Below are lattice parameter a, bulk modulus and Young's modulus of 6 crystals of space group R32 that contain nitrogen. We calculated them with UPET 0.3.1 at the PET-OMAD-S level.

```
crystal  a (Å)  bulk modulus (GPa)  Young's modulus (GPa)
TaNb2N3  5.082              302.45                    477
TaW2N3   4.981              350.28                    410
Sc5AlN6  6.274              166.71                    198
TaV2N3   4.848              310.55                    540
VW2N3    4.874              349.98                    415
Ta2NbN3  5.077              309.23                    488
```

- Sc5AlN6 has the largest lattice parameter a here (6.274 Å). TaV2N3 has the smallest (4.848 Å).
- Where the bulk modulus is higher, the lattice parameter a is usually smaller.
- TaW2N3 and TaV2N3 go against this tendency. TaW2N3 has the higher bulk modulus (350.28 GPa against 310.55 GPa), but its lattice parameter a is larger (4.981 Å against 4.848 Å).